# Point defects in crystals that contain silicon: calculated change in volume per atom, substitution energy and distance to the site's neighbours

The table gives the change in volume per atom, substitution energy and distance to the site's neighbours calculated for 8 point defects in crystals that contain silicon. The calculations were performed with VASP at the r2SCAN level.

| crystal | crystal structure | defect | change in volume (%) | substitution energy (eV) | mean distance to neighbours (Å) |
|---|---|---|---|---|---|
| V3Si | Pm-3n | Hf-doped, cell of 32 atoms | 2.06 | 1.137 | 2.80 |
| FeCo2Si | Heusler | Pb-doped, cell of 32 atoms | 3.65 | 3.567 | 2.57 |
| Si | Ia-3 | Al-doped, cell of 32 atoms | 0.32 | 0.583 | 2.47 |
| NiSi2 | fluorite | Ge-doped, cell of 24 atoms | 1.01 | 0.499 | 2.38 |
| CdSiTeC | R3m | In-doped, cell of 28 atoms | -0.16 | -0.676 | 2.23 |
| TiSiC2 | P3m1 | In-doped, cell of 36 atoms | 1.32 | 3.557 | 2.20 |
| Si4GeC3 | Amm2 | P-doped, cell of 32 atoms | -0.91 | -1.729 | 2.16 |
| TiSi4C5 | Cm | B-doped, cell of 30 atoms | -2.19 | 2.936 | 1.75 |

Crystals with a larger distance to the site's neighbours tend to have a larger change in volume per atom as well. An exception is found for Al-doped Si and In-doped TiSiC2. The distance to the site's neighbours of Al-doped Si is larger (2.47 Å against 2.20 Å), yet its change in volume per atom is smaller (0.32 % against 1.32 %). For the 4 crystals that contain carbon, the change in volume per atom averages -0.48 %, against 1.76 % for all other entries. Of all entries, Pb-doped FeCo2Si shows the largest change in volume per atom (3.65 %) and B-doped TiSi4C5 the smallest (-2.19 %). All defects are neutral, and their energies refer to atoms exchanged with the pure elements.